**Ionisation energy, minimum direct gap and electron affinity of films with (110) faces**

The values of ionisation energy, minimum direct gap and electron affinity below were calculated, not measured. They cover 10 films with (110) faces and were obtained with r2SCAN+rVV10 in VASP 6.6.1. The geometries used here were relaxed with PBEsol first.

```
crystal,crystal structure,film,ionisation energy (eV),minimum direct gap (eV),electron affinity (eV)
CsCl(110),rock salt,4.9 Å,5.96,5.213,0.7
RbH(110),rock salt,12.6 Å,3.32,3.121,0.5
MgO(110),rock salt,8.9 Å,4.89,2.558,2.3
TiO2(110),rutile,13.0 Å,7.80,2.466,5.3
SiO2(110),C222_1,13.1 Å,6.75,2.265,4.5
AlSb(110),zinc blende,4.4 Å,5.36,1.835,3.8
SiGe(110),zinc blende,"7.8 Å, H-capped",4.72,1.444,3.3
AgCl(110),rock salt,9.6 Å,5.63,1.410,4.3
PbS(110),rock salt,12.5 Å,4.63,1.309,3.3
Sn4PbSe5(110),I4/mmm,6.0 Å,4.04,0.825,3.2
```

Where the electron affinity is larger, the ionisation energy is usually higher too. SiGe(110) and CsCl(110) go against the tendency. The electron affinity is larger for SiGe(110), at 3.3 eV against 0.7 eV. Its ionisation energy is still lower, at 4.72 eV against 5.96 eV. Of all entries, TiO2(110) has the largest electron affinity (5.3 eV). RbH(110) has the smallest (0.5 eV).